We consider 16 crystals of three elements. Their formation energy and mean nearest-neighbour distance were calculated with GPAW at the PBEsol level and are listed below.

| crystal | formation energy (eV/atom) | mean nearest-neighbour distance (Å) |
|---|---|---|
| Li6ZnCl8 (Fm-3m) | -1.744 | 2.499 |
| MnFeSi (P6_3/mmc) | -0.362 | 2.338 |
| HfFeSi (Pnma) | -0.840 | 2.447 |
| In2BiP (P3m1) | 0.007 | 2.640 |
| ZrWN (P4/nmm) | -0.299 | 2.187 |
| Zn3TeS2 (R3) | -0.629 | 2.370 |
| KInBr2 (P-3m1) | -1.245 | 3.267 |
| Ga5InAs6 (Cm) | -0.285 | 2.472 |
| LiInSe2 (P3m1) | -0.763 | 2.516 |
| NiSeS (P2_1/c) | -0.307 | 2.285 |
| Zr2SiC (R-3m) | -0.804 | 2.422 |
| Ti3SiGe4 (P-43m) | 0.488 | 2.450 |
| Al7Ni5Pt2 (P2/m) | -0.740 | 2.499 |
| TiNbRu2 (Heusler) | -0.454 | 2.679 |
| Pt2Bi3P (P2_1) | -0.254 | 2.574 |
| Al2SbP (P-4m2) | -0.286 | 2.472 |

The mean nearest-neighbour distance is largest for KInBr2, at 3.267 Å, and smallest for ZrWN, at 2.187 Å. Knowing the formation energy of a crystal in this table does not allow a reliable estimate of its mean nearest-neighbour distance.